This table lists the minimum direct gap, maximum atomic spin moment and mean nearest-neighbour distance of 6 crystals that contain manganese, calculated with r2SCAN in VASP 6.6.1.

| crystal | structure | minimum direct gap (eV) | max. spin moment of an atom (μB) | mean nearest-neighbour distance (Å) |
|---|---|---|---|---|
| La2Mn2Se2O3 | I4/mmm | 1.58 | 4.4 | 2.3661 |
| NaMnBi | P4/nmm | 0.89 | 4.2 | 2.9982 |
| MnF2 | rutile | 3.06 | 4.6 | 2.0919 |
| CaMn2Sb2 | P-3m1 | 1.19 | 4.2 | 2.8217 |
| MnAl2O4 | spinel | 3.23 | 4.4 | 1.9345 |
| MnO2 | Pnnm | 0.32 | 2.7 | 1.8783 |

Within the table, the mean nearest-neighbour distance is largest for NaMnBi, at 2.9982 Å, and smallest for MnO2, at 1.8783 Å. These data do not suggest a clear dependence of the minimum direct gap on the mean nearest-neighbour distance.